For 9 crystals that contain sulfur, the volume per atom and maximum zone-centre phonon frequency without LO shift given here were obtained from calculations with HSE06, performed in the unnamed code.

\begin{tabular}{lrrr}
\hline
crystal & structure & volume per atom (Å³) & max. phonon at Γ, no LO shift (cm⁻¹) \\
\hline
Cu2SiS3 & Cmc2\_1 & 17.9 & 573 \\
ZrS2 & Fd-3m & 23.8 & 333 \\
ZnCu2PbS4 & I-42m & 20.8 & 326 \\
HfS2 & Pca2\_1 & 19.7 & 385 \\
ZnCu2SiS4 & Pmn2\_1 & 18.3 & 531 \\
Sb4TeSO4 & Cmmm & 17.2 & 450 \\
AlWS4 & Cmmm & 18.9 & 449 \\
TaS & NiAs type & 15.1 & 393 \\
Ba2HfSe2S2 & I4/mmm & 28.8 & 345 \\
\hline
\end{tabular}

The maximum zone-centre phonon frequency without LO shift and the volume per atom vary largely in opposite directions: a higher maximum zone-centre phonon frequency without LO shift usually coincides with a smaller volume per atom. ZnCu2SiS4 and TaS do not follow the tendency. The maximum zone-centre phonon frequency without LO shift is 531 cm⁻¹ for ZnCu2SiS4 and 393 cm⁻¹ for TaS, so higher for ZnCu2SiS4, while the volume per atom of ZnCu2SiS4 (18.3 Å³) is larger than that of TaS (15.1 Å³).

Another exception concerns Ba2HfSe2S2, whose maximum zone-centre phonon frequency without LO shift of 345 cm⁻¹ is higher than the 326 cm⁻¹ of ZnCu2PbS4, while its volume per atom of 28.8 Å³ is nonetheless larger than the 20.8 Å³ of ZnCu2PbS4. The volume per atom ranges from 15.1 Å³ for TaS to 28.8 Å³ for Ba2HfSe2S2.